We calculated the formation energy and volume per atom of 13 crystals of three elements with PW91, using SIESTA. The results are collected in the table. We did not compute the mean atomic mass. It was obtained from the chemical formula. Volumes from PW91 tend to be slightly larger than measured ones, which makes the densities slightly too low.

```
crystal           formation energy (eV/atom)  mean atomic mass (u)  volume per atom (Å³)
TaInO4 (P2/c)                          -2.39                  60.0                 12.57
MgZnO2 (P3m1)                          -2.14                  30.4                 12.31
GeSn3O8 (Pmmm)                         -1.47                  46.4                 12.28
TaVN2 (Imm2)                           -1.40                  65.0                  9.92
MgCd2Se3 (P3m1)                        -0.85                  81.0                 28.46
LiSbSe2 (P2_1/m)                       -0.66                  71.7                 24.99
CdHg4S5 (I-4m2)                        -0.41                 107.5                 26.89
AlCu2Ag (P3m1)                         -0.08                  65.5                 14.20
Co2PI (P-6m2)                           0.05                  68.9                 16.28
Cu3Au3Sn2 (R-3m)                        0.06                 127.4                 17.55
Si5Ge8Sn3 (Pmm2)                        0.07                  67.3                 25.29
Fe2TeSe (P-3m1)                         0.09                  79.6                 18.44
Cu2AgSb (P3m1)                          0.19                  89.2                 17.54
```

Of the crystals in the table, MgCd2Se3 had the largest volume per atom (28.46 Å³) and TaVN2 the smallest volume per atom (9.92 Å³). In most cases, the crystals with the higher mean atomic mass also showed the larger volume per atom. Cu2AgSb and Si5Ge8Sn3 went against the tendency. The mean atomic mass was higher for Cu2AgSb (89.2 u) than for Si5Ge8Sn3 (67.3 u), while the volume per atom of Cu2AgSb (17.54 Å³) was smaller than that of Si5Ge8Sn3 (25.29 Å³). We split the table into the 3 crystals that contain oxygen and the rest. Their mean volumes per atom were 12.39 Å³ and 19.96 Å³.